**Computed Poisson's ratio, volume per atom and Debye temperature across crystals that contain mercury**

Calculations with SevenNet at the SevenNet-0 level have now been completed for 11 crystals that contain mercury, and the table gives their Poisson's ratio, volume per atom and Debye temperature.

| crystal | structure | Poisson's ratio | volume per atom (Å³) | elastic Debye temperature (K) |
|---|---|---|---|---|
| Zr3Nb3Hg2 | P321 | 0.3955 | 20.4 | 198.0 |
| Zn5HgSe2S4 | P3m1 | 0.3321 | 22.4 | 251.5 |
| Cu2HgSiTe3S | Cm | 0.3659 | 26.5 | 159.0 |
| ZnCd2HgS4 | Cm | 0.3558 | 24.9 | 208.8 |
| GaHgSn2O6 | R3 | 0.3394 | 12.7 | 330.0 |
| Cd2HgTe3 | Imm2 | 0.3662 | 36.6 | 129.6 |
| MgHgTeSe | R3m | 0.3697 | 31.8 | 146.6 |
| ZnCd2HgS4 | P1 | 0.3585 | 24.9 | 207.1 |
| Hg5Se2S3 | Cm | 0.3866 | 28.5 | 135.3 |
| Zr3Nb3Hg2 | R32 | 0.3829 | 20.4 | 206.1 |
| ZnHgSe2 | P3m1 | 0.3622 | 27.2 | 165.1 |

For Debye temperature, the range runs from 129.6 K for Cd2HgTe3 up to 330.0 K for GaHgSn2O6. In general, the Debye temperature is lower where the volume per atom is larger, with some exceptions. For ZnCd2HgS4 (Cm) and Zr3Nb3Hg2 (P321), things go the other way: ZnCd2HgS4 (Cm) leads in volume per atom with 24.9 Å³ against 20.4 Å³, but its Debye temperature is higher, at 208.8 K compared with 198.0 K.